### Crystals of space group F-43m and their maximum zone-centre phonon frequency without LO shift, longitudinal speed of sound and Poisson's ratio

The table below lists the maximum zone-centre phonon frequency without LO shift, longitudinal speed of sound and Poisson's ratio of 12 crystals of space group F-43m, calculated with SevenNet-0 in SevenNet 0.13.0.

```
crystal      max. phonon at Γ, no LO shift (cm⁻¹)  longitudinal speed of sound (km/s)  Poisson's ratio
LiYbRhSb                                    303.8                                 3.7            0.344
InCu4Ag                                     284.0                                 4.1            0.391
TaNbW4                                      223.5                                 4.5            0.395
TaW2Mo                                      133.1                                 4.5            0.428
MgZnIn4N4F4                                 555.4                                 4.6            0.364
ZnIn4HgO8                                   561.7                                 5.0            0.356
TiNiWMo                                     191.6                                 5.1            0.400
TiNbFe4                                     326.4                                 5.2            0.329
BeWO4                                      1033.8                                 5.7            0.352
TiNbCo4                                     357.7                                 5.7            0.372
SrLaTiAlO6                                  790.4                                 7.4            0.266
Mg4SiSnO8                                   746.1                                 7.6            0.287
```

- Of all entries, BeWO4 has the highest maximum zone-centre phonon frequency without LO shift (1033.8 cm⁻¹) and TaW2Mo the lowest (133.1 cm⁻¹).
- In general, a higher Poisson's ratio goes with a lower maximum zone-centre phonon frequency without LO shift in this table, though not in every case.
- One case against the tendency: MgZnIn4N4F4, with a higher Poisson's ratio than LiYbRhSb (0.364 against 0.344), has a maximum zone-centre phonon frequency without LO shift of 555.4 cm⁻¹, which is higher than the 303.8 cm⁻¹ of LiYbRhSb.
- With almost equal Poisson's ratio, 0.356 for ZnIn4HgO8 and 0.352 for BeWO4, the two differ clearly in maximum zone-centre phonon frequency without LO shift: 561.7 cm⁻¹ against 1033.8 cm⁻¹.
- The 4 crystals that contain oxygen have a mean maximum zone-centre phonon frequency without LO shift of 783.0 cm⁻¹, while the others average 296.9 cm⁻¹.